# Ionisation energy, band gap and electron affinity in films with (110) faces

The table lists ionisation energy, band gap and electron affinity for 10 films with (110) faces. All values were calculated with r2SCAN+D3(BJ) in GPAW. Before these calculations, all structures had been relaxed with PBEsol.

```
crystal	crystal structure	film	ionisation energy (eV)	band gap (eV)	electron affinity (eV)
CdSe(110)	–	9 Å, Se at the surface	5.98	1.786	4.2
AlP(110)	zinc blende	3.9 Å	6.30	2.609	3.7
Cd2TeSe(110)	–	9 Å, Te at the surface	5.44	1.630	3.8
SiC(110)	zinc blende	7.7 Å, H-capped	5.33	2.466	2.9
InN(110)	zinc blende	7.1 Å	5.47	0.816	4.7
NaCl(110)	rock salt	11.9 Å	6.58	5.178	1.4
BP(110)	zinc blende	20.8 Å	5.66	0.589	5.1
CuCl(110)	zinc blende	7.5 Å	5.40	1.756	3.6
GaAgTe2(110)	I-42d	6.7 Å	5.48	1.055	4.4
CsBr(110)	CsCl type	12.0 Å	5.47	4.778	0.7
```

As a rule, where the electron affinity is larger, the band gap is smaller. The tendency does not always hold. For CdSe(110), the electron affinity is larger than for Cd2TeSe(110) (4.2 eV against 3.8 eV), and still its band gap is larger (1.786 eV against 1.630 eV).